For 17 point defects in crystals that contain indium, change in volume per atom and distance to the site's neighbours were calculated with r2SCAN using VASP. The results are given below.

```
crystal       crystal structure                      defect  change in volume (%)  mean distance to neighbours (Å)
In2SbAs                     R3m  Te-doped, cell of 28 atoms                  1.21                           2.9242
In3Ag2Au3Pd4               Imm2                    16.7% Hg                  0.06                           2.9161
In2Au2BiSb                P-4m2                    12.5% Sn                  0.37                           2.8627
In3Pd2                    P-3m1                    11.1% Pb                  2.21                           2.8369
Al2Ga3InSb6                P3m1                    16.7% Hg                  0.50                           2.7846
AlInAsP                     R3m  Pb-doped, cell of 28 atoms                  3.03                           2.7705
In6As5P                      Pm  Sb-doped, cell of 24 atoms                  1.86                           2.7680
In3SbAs2                  I-4m2  Sn-doped, cell of 30 atoms                 −0.40                           2.7579
In4SbAsP2                 P-42m  Sn-doped, cell of 32 atoms                  0.09                           2.7291
AlIn2Sb3                   P3m1                      25% Ge                 −1.71                           2.7040
TiInNi2                 Heusler                      25% Hf                  2.02                           2.6975
InCuSe2                   I-42d  Ga-doped, cell of 32 atoms                 −1.45                           2.4600
Y2Sc4InN7                  I4mm                      25% Sn                  2.88                           2.3970
YScInN3                    P3m1  Ga-doped, cell of 24 atoms                 −1.97                           2.2689
ScIn3N4                      Pm  Pb-doped, cell of 32 atoms                  1.91                           2.2504
Hf2InC                 P6_3/mmc                    6.25% Ta                 −0.86                           2.1950
InCuO2                     R-3m  Ni-doped, cell of 28 atoms                  0.11                           1.8164
```

Sorting the entries by change in volume per atom does not produce any clear trend in distance to the site's neighbours. Of all entries, Te-doped In2SbAs shows the largest distance to the site's neighbours (2.9242 Å) and Ni-doped InCuO2 the smallest (1.8164 Å).